## Calculated surface energy, band gap and mean nearest-neighbour distance for films with (11-20) faces

This table covers 12 films with (11-20) faces and gives surface energy, band gap and mean nearest-neighbour distance for each. The values come from r2SCAN calculations run in the unnamed code.

```
crystal         crystal structure    film  surface energy (J/m²)  band gap (eV)  mean nearest-neighbour distance (Å)
NbN(11-20)                WC type   7.3 Å                    3.2           0.00                               2.1438
CuAuSn2(11-20)               P312  11.0 Å                    0.7           0.00                               2.6422
TaNbC2(11-20)                R-3m   6.3 Å                    3.4           0.00                               2.1112
HfP(11-20)               P6_3/mmc   9.1 Å                    1.9           0.00                               2.5135
TiNbC(11-20)                 P3m1   6.1 Å                    3.0           0.00                               2.0647
ZrHfC2(11-20)               P-6m2   5.0 Å                    3.5           0.00                               2.1838
GaAlP2(11-20)                P3m1   9.6 Å                    0.9           2.04                               2.3316
Nb2SbC(11-20)            P6_3/mmc   8.3 Å                    1.9           0.00                               2.3215
Cd5SeS4(11-20)                R3m   4.2 Å                    0.4           2.44                               2.4735
ScInN2(11-20)                R-3m   6.5 Å                    2.2           0.32                               2.1215
BaNiF6(11-20)                R-3m   7.3 Å                    0.3           2.18                               1.8951
Mg3N2(11-20)                 R-3c  10.8 Å                    1.7           0.86                               2.0501
```

- At the top for mean nearest-neighbour distance stands CuAuSn2(11-20), with 2.6422 Å. At the bottom stands BaNiF6(11-20), with 1.8951 Å.
- In this table the band gap neither rises nor falls with the mean nearest-neighbour distance in any clear way.
- In mean nearest-neighbour distance, GaAlP2(11-20) and Nb2SbC(11-20) are close, at 2.3316 Å and 2.3215 Å. In band gap they are far apart, at 2.04 eV and 0.00 eV.